For 10 point defects in crystals that contain silicon we now have defect formation energy and maximum gap near the Fermi level, calculated at the r2SCAN+rVV10 level in the unnamed plane-wave code. They are all in the table.

| crystal | crystal structure | defect | defect formation energy (eV) | max. gap near the Fermi level (eV) |
|---|---|---|---|---|
| SiGeO4 | Cmmm | Ge-on-Si antisite, cell of 24 atoms | 3.244 | 4.008 |
| Si3N4 | P6_3/m | Si vacancy, cell of 41 atoms | 9.142 | 3.805 |
| CdSiSnO5 | C2/c | Si-on-Sn antisite, cell of 48 atoms | -2.303 | 2.775 |
| ScInSiGeO7 | P1 | Ge interstitial, cell of 34 atoms | 4.065 | 2.501 |
| Zn2SiO4 | I-42d | Si interstitial, cell of 29 atoms | 4.536 | 1.738 |
| SiC4 | R-3m | C-on-Si antisite, cell of 70 atoms | 1.803 | 1.475 |
| SiGe | zinc blende | Si-on-Ge antisite, cell of 32 atoms | -0.046 | 0.740 |
| Ge2SiN4 | R3m | Ge vacancy (6-fold site), cell of 27 atoms | 7.125 | 0.644 |
| SiSnS4 | P-4m2 | Si-on-S antisite (next to 2 Si), cell of 24 atoms | 3.103 | 0.554 |
| Si3Ge2 | Imm2 | Ge vacancy (site 4 of 4), cell of 29 atoms | 3.533 | 0.210 |

Defect formation energy and maximum gap near the Fermi level look unrelated in this set, at least as far as we can tell from the table. Of all crystals in the table, the Si vacancy in Si3N4 has the highest defect formation energy (9.142 eV) and the Si-on-Sn antisite in CdSiSnO5 the lowest defect formation energy (-2.303 eV). The defects are neutral, and their energies are for atoms exchanged with the pure elements.